## Crystals that contain gadolinium: computed volume per atom, maximum atomic spin moment and formation energy

The following table holds the volume per atom, maximum atomic spin moment and formation energy of 9 crystals that contain gadolinium. All values come from calculations with PBE+U in VASP. These calculations do not show whether all of these crystals can be made, and some of them exist only on paper.

\begin{tabular}{lrrrr}
\hline
crystal & structure & volume per atom (Å³) & max. spin moment of an atom (μB) & formation energy (eV/atom) \\
\hline
Sr2GdReO6 & Fm-3m & 14.92 & 6.87 & -2.94 \\
Gd5V2B7 & Cmmm & 16.78 & 6.99 & 0.04 \\
Gd2Al6CuHg & P4mm & 19.77 & 6.94 & -0.36 \\
Gd2In9Ru5 & I4/mmm & 20.03 & 6.95 & -0.10 \\
GdAu3Ge & P4/nmm & 21.07 & 6.94 & -0.47 \\
Gd3In2Pd6Sn3 & Pmmn & 21.22 & 6.95 & -0.73 \\
GdOs4Sn6 & I-42m & 21.85 & 6.91 & -0.06 \\
NaGdCl4 & P-1 & 27.02 & 6.85 & -2.55 \\
CsGdCdSe3 & Cmcm & 33.51 & 6.87 & -1.60 \\
\hline
\end{tabular}

Gd5V2B7 has the largest maximum atomic spin moment in the table (6.99 μB), and NaGdCl4 has the smallest maximum atomic spin moment (6.85 μB). The table shows a tendency for the maximum atomic spin moment to increase with the formation energy. A comparison of GdOs4Sn6 and Gd3In2Pd6Sn3 runs against this tendency. GdOs4Sn6 has the higher formation energy of the two (-0.06 eV/atom against -0.73 eV/atom), while its maximum atomic spin moment (6.91 μB) is smaller than that of Gd3In2Pd6Sn3 (6.95 μB).